Below are band gap, Debye temperature, bulk modulus and Poisson's ratio for 16 crystals of space group C2. All values come from PBEsol calculations run in the unnamed code.

```
crystal        band gap (eV)  elastic Debye temperature (K)  bulk modulus (GPa)  Poisson's ratio
Si5C7                   0.00                        1139.75              221.99            0.187
YScSi2O7                4.75                         596.15              149.58            0.314
ZrTiSi3Ge               0.00                         575.98              138.89            0.208
Nb3AsP2                 0.00                         514.92              193.49            0.260
Cu2B2SeS3               1.45                         501.68              120.97            0.277
LuYSi2O7                4.73                         498.15              148.42            0.316
YScTa2O8                3.81                         453.15              169.16            0.316
Li2Al2SeS3              3.20                         347.84               45.33            0.306
Mg2Si2As3P              1.06                         343.34               65.29            0.312
Si2GeSnO8               3.40                         329.03               14.06           −0.011
Al3Ga2InSb4P2           0.25                         292.90               59.54            0.272
MgZnSi2Sb2As2           0.38                         285.06               57.69            0.290
Cd2Ge2As3P              0.00                         274.14               63.32            0.292
Cd2AsP3                 0.62                         272.54               51.01            0.282
Al2Ag2Se3S              1.27                         226.12               55.26            0.354
Ge3SnSe8                1.26                         155.78               16.61            0.253
```

- Si5C7 has the highest bulk modulus in the table (221.99 GPa), and Si2GeSnO8 has the lowest bulk modulus (14.06 GPa).
- In general, the Debye temperature increases with the bulk modulus, though not in every case.
- The trend does not always hold. Cd2Ge2As3P has a higher bulk modulus than Li2Al2SeS3 (63.32 GPa against 45.33 GPa), yet its Debye temperature is lower: 274.14 K compared with 347.84 K.
- A mean bulk modulus of 155.72 GPa holds for the 3 crystals that contain yttrium. The rest average 84.88 GPa.